# Computed values for oxygen-doped crystals: distance to the site's neighbours, substitution energy and change in volume per atom

The table below lists the calculated distance to the site's neighbours, substitution energy and change in volume per atom of 12 oxygen-doped crystals, obtained with SevenNet-l3i5 in SevenNet 0.13.0.

```
crystal      crystal structure                                                            defect  mean distance to neighbours (Å)  substitution energy (eV)  change in volume (%)
Re2N                  P6_3/mmc                                         O-doped, cell of 24 atoms                           2.3625                      −0.2                   1.5
Ca3LiMgB3N6               R-3m                                         O-doped, cell of 28 atoms                           1.3127                      −2.2                   0.7
Ca3PbF8                   Cmmm                                         O-doped, cell of 24 atoms                           2.6664                       3.7                  −0.7
TaC                  rock salt                                         O-doped, cell of 32 atoms                           2.3427                      −1.1                   0.1
NbN                  NiAs type                                         O-doped, cell of 36 atoms                           2.2862                      −0.9                   0.1
MgGeN2                    R-3m                                         O-doped, cell of 28 atoms                           2.2061                      −2.5                   1.6
HfNbCN                    P3m1                                         O-doped, cell of 36 atoms                           2.3211                      −1.3                   0.1
HfTi4N5                   R-3m                                         O-doped, cell of 40 atoms                           2.2313                      −1.3                   0.3
ZrHfN2                  P4/mmm  O-doped, +1% biaxial strain in the (001) plane, cell of 32 atoms                           2.2906                      −1.3                   0.0
Ge3N4                    Fd-3m                                         O-doped, cell of 28 atoms                           2.0852                      −1.6                   1.7
Al4As3P                    R3m                                         O-doped, cell of 32 atoms                           2.2753                      −1.2                  −1.4
ZrTiN2                    P2/m                                         O-doped, cell of 32 atoms                           2.3214                      −1.4                   0.2
```

The substitution energy and the distance to the site's neighbours tend to rise together, with a higher substitution energy generally accompanied by a larger distance to the site's neighbours. Not every crystal follows this pattern. Compare O-doped Al4As3P and O-doped ZrTiN2, whose substitution energy values are −1.2 eV and −1.4 eV, respectively. Although the substitution energy of O-doped Al4As3P is higher, its distance to the site's neighbours (2.2753 Å) is smaller than that of O-doped ZrTiN2 (2.3214 Å). We see a further exception when comparing O-doped NbN with O-doped HfNbCN. The substitution energy is higher for O-doped NbN than for O-doped HfNbCN (−0.9 eV and −1.3 eV), whereas the distance to the site's neighbours of O-doped NbN, 2.2862 Å, is smaller than the 2.3211 Å of O-doped HfNbCN. The 9 crystals that contain nitrogen have a mean substitution energy of −1.4 eV, compared with 0.5 eV for the rest. The defects are neutral, and their energies refer to atoms exchanged with the pure elements.